We calculated the change in volume per atom, substitution energy and distance to the site's neighbours of 9 tin-doped crystals with PBEsol, running VASP, and the values are set out in the table below.

| crystal | crystal structure | defect | change in volume (%) | substitution energy (eV) | mean distance to neighbours (Å) |
|---|---|---|---|---|---|
| GaInP2 | Pm | Sn-doped, cell of 24 atoms | 2.7 | 1.8 | 2.622 |
| Al3Sb2P | Imm2 | Sn-doped, cell of 30 atoms | 2.4 | 1.0 | 2.637 |
| ZrTiPt2Si2 | Pmn2_1 | Sn-doped, cell of 24 atoms | 2.8 | 1.8 | 2.737 |
| In2SbP | R3m | Sn-doped, cell of 28 atoms | −0.2 | 0.6 | 2.739 |
| AlGaSbAs | Pmm2 | Sn-doped, cell of 32 atoms | 2.0 | 0.8 | 2.742 |
| HfPdSi | Pnma | Sn-doped, cell of 24 atoms | 2.6 | 1.5 | 2.757 |
| InBSb2 | P-4m2 | Sn-doped, cell of 32 atoms | 0.5 | 0.5 | 2.802 |
| Ga | Cmce | Sn-doped, cell of 32 atoms | 2.0 | 0.2 | 2.829 |
| Al2GaInSb4 | Amm2 | Sn-doped, cell of 32 atoms | 1.9 | 0.7 | 2.884 |

Averaged over the 5 crystals that contain antimony, the substitution energy came to 0.7 eV, against 1.3 eV for the remaining crystals. As a tendency, the substitution energy increased along with the change in volume per atom across the table. An exception was found in Sn-doped Ga and Sn-doped In2SbP. Although the change in volume per atom was larger for Sn-doped Ga (2.0 %) than for Sn-doped In2SbP (−0.2 %), the substitution energy of Sn-doped Ga was lower: 0.2 eV against 0.6 eV.